Calculations with MACE-MPA-0 in MACE were carried out for 14 crystals of space group Cmmm. The table gives the resulting maximum zone-centre phonon frequency without LO shift and mean nearest-neighbour distance.

```
crystal	max. phonon at Γ, no LO shift (cm⁻¹)	mean nearest-neighbour distance (Å)
TaInSe4	212.5	2.59
In3Ni2Cu	215.6	2.65
Fe2Ni3Pt3	218.9	2.61
SiSnSe4	249.9	2.54
LaZnNiSi	310.7	2.56
TaAlCu	313.9	2.74
Mg6ZnCdS8	333.2	2.59
Na5In3O4	387.1	2.27
Ge3PbO8	704.8	1.94
Hf3TiC4	729.2	2.28
SrCaZr2O6	729.9	2.20
Ge2Sn3O10	732.7	1.96
BaSr2Hf3O9	792.4	2.24
V4AlGaB4	872.0	2.05
```

V4AlGaB4 shows the highest maximum zone-centre phonon frequency without LO shift, 872.0 cm⁻¹, whereas TaInSe4 shows the lowest, 212.5 cm⁻¹. In most cases, a crystal with a larger mean nearest-neighbour distance has a lower maximum zone-centre phonon frequency without LO shift.

Comparing BaSr2Hf3O9 with Ge3PbO8 gives a counterexample. The mean nearest-neighbour distance is larger for BaSr2Hf3O9 (2.24 Å against 1.94 Å), while the maximum zone-centre phonon frequency without LO shift is higher (792.4 cm⁻¹ against 704.8 cm⁻¹). For Na5In3O4 and BaSr2Hf3O9 the mean nearest-neighbour distance is 2.27 Å and 2.24 Å, nearly equal, whereas the maximum zone-centre phonon frequency without LO shift is clearly different, 387.1 cm⁻¹ and 792.4 cm⁻¹.